Calculated values, PBEsol in Quantum ESPRESSO: density of states near the Fermi level and work function for 9 films that contain platinum, one row per crystal.

| crystal | crystal structure | film | DOS within 0.2 eV of the Fermi level (states/eV per atom) | work function (eV) |
|---|---|---|---|---|
| Al3NiPt2(311) | – | 7 Å, Ni at the surface | 0.441 | 4.30 |
| PtBi2(001) | Pa-3 | 10.1 Å | 0.434 | 4.12 |
| Ni2Pt(110) | – | 7 Å, Pt at the surface | 1.708 | 5.37 |
| NiPt5Si3(010) | Amm2 | 11.3 Å | 0.272 | 5.21 |
| AlNi2Pt(110) | – | 8 Å, Al at the surface | 0.850 | 4.63 |
| LaNiPtSi2(100) | I4mm | 4.2 Å | 1.004 | 4.13 |
| Al2GaPt3(001) | – | 7 Å, Ga at the surface | 0.325 | 4.67 |
| NiCu2Pt(110) | Pmm2 | 6.3 Å | 1.350 | 5.33 |
| Cu5Pt(100) | C2/m | 5.2 Å | 0.430 | 4.64 |

I get the smallest work function for PtBi2(001) (4.12 eV) and the largest work function for Ni2Pt(110) (5.37 eV). Sorting by the density of states near the Fermi level does not bring the work function into any recognisable order.